We used the unnamed code with PBE to calculate the elastic constant C13, elastic constant C11, maximum zone-centre phonon frequency without LO shift and transverse speed of sound of 6 crystals of three elements, and the table summarizes what came out.

| crystal | structure | C13 (GPa) | C11 (GPa) | max. phonon at Γ, no LO shift (cm⁻¹) | transverse speed of sound (km/s) |
|---|---|---|---|---|---|
| Pb2SeS | R-3m | 37 | 85 | 181.81 | 1.931 |
| In3AsP2 | I-4m2 | 42 | 99 | 303.63 | 2.428 |
| TiAlCu2 | P4mm | 121 | 152 | 298.75 | 2.620 |
| Ti2MnIr | P4/mmm | 125 | 389 | 380.23 | 3.149 |
| WTeO6 | P4mm | 45 | 347 | 954.59 | 4.309 |
| Sc2VN3 | P-3m1 | 116 | 456 | 613.71 | 5.914 |

Sc2VN3 stands out with the highest transverse speed of sound, 5.914 km/s, whereas the lowest value, 1.931 km/s, is found for Pb2SeS. The elastic constant C11 and the transverse speed of sound broadly rise together: a higher elastic constant C11 usually comes with a higher transverse speed of sound. A counterexample is Ti2MnIr, whose elastic constant C11 (389 GPa) is higher than that of WTeO6 (347 GPa) but whose transverse speed of sound (3.149 km/s) is lower than the value for WTeO6 (4.309 km/s).